### Mean nearest-neighbour distance and surface energy for a set of films that contain boron

The mean nearest-neighbour distance and surface energy listed here for 9 films that contain boron are calculated values (r2SCAN, VASP).

| crystal | crystal structure | film | mean nearest-neighbour distance (Å) | surface energy (J/m²) |
|---|---|---|---|---|
| B2PN(11-20) | R3m | 4.3 Å | 1.612 | 1.0 |
| CrB4(010) | Pnnm | 5.4 Å | 1.738 | 4.2 |
| LaNiBN(100) | P4/nmm | 5.6 Å | 1.833 | 1.7 |
| V3B2(100) | P4/mbm | 5.7 Å | 2.022 | 4.1 |
| GaBP2(11-20) | R3m | 5.3 Å | 2.034 | 0.9 |
| LuB2(11-20) | P6/mmm | 9.6 Å | 2.040 | 2.6 |
| YB2(11-20) | P6/mmm | 9.8 Å | 2.059 | 2.1 |
| RhB(10-10) | NiAs type | 11.6 Å | 2.087 | 2.5 |
| BaIr2B2(101) | I4/mmm | 7.4 Å | 2.228 | 1.4 |

No consistent trend links surface energy and mean nearest-neighbour distance in these data. The mean nearest-neighbour distance is largest for BaIr2B2(101) (2.228 Å) and smallest for B2PN(11-20) (1.612 Å).